### Table of lattice parameter a, Poisson's ratio and maximum zone-centre phonon frequency without LO shift for crystals with the rock-salt structure

The data set covers 8 crystals with the rock-salt structure. Their lattice parameter a, Poisson's ratio and maximum zone-centre phonon frequency without LO shift are computed values, from GFN1-xTB calculations run in tblite.

| crystal | a (Å) | Poisson's ratio | max. phonon at Γ, no LO shift (cm⁻¹) |
|---|---|---|---|
| VN | 4.054 | 0.37 | 350.44 |
| AgCl | 5.580 | 0.43 | 126.04 |
| VC | 4.123 | 0.27 | 434.15 |
| SiGe | 5.281 | 0.33 | 167.43 |
| InP | 5.435 | 0.28 | 237.37 |
| AgBr | 5.858 | 0.41 | 64.78 |
| GaAs | 5.395 | 0.36 | 105.06 |
| TiC | 4.280 | 0.28 | 378.69 |

There is a broad tendency for a higher maximum zone-centre phonon frequency without LO shift to go with a smaller lattice parameter a. The trend does not hold for AgCl and GaAs. Although AgCl has the higher maximum zone-centre phonon frequency without LO shift of the two (126.04 cm⁻¹ versus 105.06 cm⁻¹), its lattice parameter a of 5.580 Å is larger than that of GaAs (5.395 Å). At 434.15 cm⁻¹, the maximum zone-centre phonon frequency without LO shift of VC is the highest in the table, whereas that of AgBr, at 64.78 cm⁻¹, is the lowest.